### Crystals of three elements: calculated density and volume per atom

For 10 crystals of three elements, the table gives the density and volume per atom. These values come from calculations with r2SCAN, carried out in the unnamed plane-wave code. Unlike the other columns, the mean atomic mass needs no calculation beyond the chemical formula.

| crystal | mean atomic mass (u) | density (g/cm³) | volume per atom (Å³) |
|---|---|---|---|
| MnSiN2 (Pna2_1) | 28 | 4.3 | 10.700 |
| ZnMoN2 (P-6m2) | 47 | 7.9 | 9.993 |
| InSiPb (P6_3/mmc) | 117 | 7.8 | 24.699 |
| ZrCoAs (half-Heusler) | 75 | 7.6 | 16.293 |
| BaCa7Pb16 (Pm) | 156 | 8.1 | 31.856 |
| VAlNi2 (Heusler) | 49 | 6.8 | 11.871 |
| InFe2Pb (Imm2) | 108 | 9.3 | 19.402 |
| Sc2InN3 (I4/mmm) | 41 | 5.8 | 11.822 |
| Lu3ZrP4 (Pm-3m) | 93 | 7.6 | 20.172 |
| RbHO (Cmcm) | 34 | 3.4 | 16.876 |

If we compare the mean atomic mass with the density, we find that the two rise together for the most part. Lu3ZrP4 does not fit this tendency: its mean atomic mass is higher than that of ZnMoN2 (93 u against 47 u), yet its density is lower (7.6 g/cm³ against 7.9 g/cm³).

Although the atoms of Lu3ZrP4 are heavier, it is the less dense of the two. The reason is that they take up more room, with a volume per atom of 20.172 Å³ against 9.993 Å³ for ZnMoN2, and density is the mean atomic mass divided by the volume per atom. Averaged over the 3 crystals that contain lead, the density comes to 8.4 g/cm³. For the remaining crystals the mean is 6.2 g/cm³. No crystal in the table exceeds InFe2Pb in density, which reaches 9.3 g/cm³ there, and none falls below RbHO, at 3.4 g/cm³.